### Minimum direct gap and effective electron mass, crystals of four elements

The table lists minimum direct gap and effective electron mass for 10 crystals of four elements, calculated with r2SCAN+rVV10 in VASP 6.6.1. The input structures are r2SCAN+D3(BJ) relaxed structures. Mean atomic mass is taken from the formula alone.

```
crystal,structure,minimum direct gap (eV),mean atomic mass (u),electron mass (mₑ)
AlB4As2N3,Cm,1.73,26.2,0.544
BiSb3Te2Se4,Cm,0.67,114.5,0.125
BiSbTe2Se,P2_1/m,0.34,133.0,0.099
ScBiSb2Te6,R3m,0.75,126.3,0.198
ZrPtSe2S2,Pm,0.89,84.7,0.388
Zr2HfSe3S3,P3m1,1.53,77.1,0.607
K2CdCl2F2,P4/mmm,4.71,42.8,0.487
WMo3Te2S6,Imm2,0.73,76.6,0.511
ZrSnSeS3,P3m1,1.59,64.2,0.566
Mo3TeSeS4,Cm,1.50,69.2,0.632
```

On the whole, mean atomic mass runs against effective electron mass: the larger the effective electron mass, the lower the mean atomic mass, with exceptions. Zr2HfSe3S3 and K2CdCl2F2 go against this: Zr2HfSe3S3 has the larger effective electron mass (0.607 mₑ against 0.487 mₑ) but the higher mean atomic mass (77.1 u against 42.8 u).